Results for crystals of space group P4/mmm: density of states near the Fermi level, elastic constant C13 and basal-plane phonon-limited resistivity at 300 K

Calculations with r2SCAN in the unnamed code yield the density of states near the Fermi level, elastic constant C13 and basal-plane phonon-limited resistivity at 300 K of 8 crystals of space group P4/mmm, which the table collects.

```
crystal  DOS within 0.2 eV of the Fermi level (states/eV per atom)  C13 (GPa)  basal-plane phonon-limited resistivity at 300 K (μΩ cm)
TiAl                                                          0.80         88                                                     14.5
HfTiC2                                                        0.13        112                                                     19.0
TiNbC2                                                        0.30        120                                                     19.2
Al2CuRu                                                       0.28        122                                                      7.9
Al2NiRu                                                       0.33        122                                                      8.7
Ti2AlRu                                                       0.87        141                                                     43.0
TiTaW2                                                        1.19        190                                                     14.3
IrRu                                                          0.87        234                                                      6.5
```

No crystal here exceeds IrRu in elastic constant C13, and none falls below TiAl. The density of states near the Fermi level and the elastic constant C13 mostly rise together: crystals with a higher density of states near the Fermi level usually show a higher elastic constant C13. The tendency does not hold for TiAl and Al2CuRu. Although TiAl has a higher density of states near the Fermi level (0.80 states/eV per atom, compared with 0.28 states/eV per atom), its elastic constant C13 is lower: 88 GPa against 122 GPa.